## A table of mean nearest-neighbour distance and density for crystals that contain lanthanum

This table gives calculated values of mean nearest-neighbour distance and density for 10 crystals that contain lanthanum. The calculations were done with WC in Quantum ESPRESSO 7.5.

| crystal | structure | mean nearest-neighbour distance (Å) | density (g/cm³) |
|---|---|---|---|
| LaMg | CsCl type | 3.3885 | 4.5 |
| LaSi2 | P4_132 | 2.6175 | 5.0 |
| LaP | rock salt | 2.9922 | 5.3 |
| LaYAl2O6 | I-42m | 1.9976 | 6.0 |
| La3TeS2 | I4/mmm | 2.9176 | 6.1 |
| La3YO | Pm-3m | 2.7585 | 6.5 |
| LaNbO4 | P-4m2 | 2.1568 | 6.6 |
| LaZn | CsCl type | 3.1963 | 6.7 |
| La2CuO4 | I4/mmm | 2.1984 | 6.8 |
| LaAg | CsCl type | 3.2527 | 7.7 |

There is no clear link between the mean nearest-neighbour distance and the density among these crystals. The largest mean nearest-neighbour distance in this table is that of LaMg, 3.3885 Å, while the smallest is that of LaYAl2O6, 1.9976 Å.